**Calculated outward shift of the neighbours, maximum shift of a host atom and gap between filled and empty levels of point defects in crystals that contain zinc**

The table below lists the outward shift of the neighbours, maximum shift of a host atom and gap between filled and empty levels of 10 point defects in crystals that contain zinc. All values were calculated with PBE using VASP 6.6.1.

```
crystal     crystal structure                                                                              defect  mean outward shift of neighbours (Å)  max. shift of a host atom (Å)  gap between filled and empty levels (eV)
Na2ZnS2                  Ibam                                                 Zn-on-Na antisite, cell of 30 atoms                                   0.0                          0.129                                       0.0
ZnCdSnO4                 Pmma                                                        Zn vacancy, cell of 27 atoms                                   0.1                          0.136                                       0.0
Zn3CdS4                 P-43m                                                 Zn-on-Cd antisite, cell of 32 atoms                                  -0.2                          0.154                                       1.7
Zn3Te2Se                 P3m1                                   Se-on-Te antisite (site 1 of 2), cell of 24 atoms                                  -0.1                          0.155                                       0.5
Li2ZnCdP2                 R3m                                                        Zn vacancy, cell of 23 atoms                                   0.1                          0.259                                       0.0
Mg3Zn2CdO6                 Pm                                          Zn vacancy (site 2 of 2), cell of 23 atoms                                   0.2                          0.273                                       0.0
Zn5TeC2                 P-62m  Zn vacancy (site 2 of 2), −2% biaxial strain in the (0001) plane, cell of 23 atoms                                   0.0                          0.319                                       0.0
Zn3Cd3TeS5               P3m1                                           S vacancy (site 5 of 5), cell of 35 atoms                                  -0.3                          0.482                                       0.4
ZnCdTe2                   R3m                                Te vacancy (next to 3 Cd and 1 Zn), cell of 27 atoms                                  -0.4                          0.776                                       1.2
ZnIn2S4                spinel                                                         S vacancy, cell of 27 atoms                                   0.0                          1.302                                       0.7
```

Crystals with a larger gap between filled and empty levels tend to have a smaller outward shift of the neighbours. An exception is provided by the S vacancy in ZnIn2S4 and the S vacancy in Zn3Cd3TeS5. The gap between filled and empty levels is larger for the S vacancy in ZnIn2S4, at 0.7 eV compared with 0.4 eV, yet the outward shift of the neighbours of the S vacancy in ZnIn2S4 is larger, at 0.0 Å compared with -0.3 Å.